**Table of minimum direct gap, formation energy and mean nearest-neighbour distance for crystals that contain silicon**

This table covers 8 crystals that contain silicon. Its columns hold the minimum direct gap, formation energy and mean nearest-neighbour distance, which we obtain from rSCAN calculations in VASP. We obtain the mean atomic mass from the formula alone, not from the calculations.

```
crystal,structure,mean atomic mass (u),minimum direct gap (eV),formation energy (eV/atom),mean nearest-neighbour distance (Å)
SiGe2Sn,P-4m2,73.0,0.31,0.0758,2.4899
SiGe,wurtzite,50.4,0.76,0.0392,2.4006
ZrSiC2,R3m,35.8,1.29,-0.0967,1.9706
TiSiC2,R3m,25.0,1.62,-0.2210,1.9273
Ru4Si3Ge,R3,70.1,0.36,-0.5358,2.3958
SiGeO4,I-4,27.5,5.48,-2.3888,1.6413
MgSiO3,R3c,20.1,6.52,-2.9231,1.8006
SiO2,rutile,20.0,6.48,-2.9359,1.7593
```

We find the largest minimum direct gap for MgSiO3, at 6.52 eV, and the smallest minimum direct gap for SiGe2Sn, at 0.31 eV. Where the minimum direct gap is larger, the mean atomic mass tends to be lower. SiGeO4 and TiSiC2 break the tendency. The minimum direct gap is larger for SiGeO4 (5.48 eV, against 1.62 eV), while the mean atomic mass is higher for SiGeO4 (27.5 u, against 25.0 u).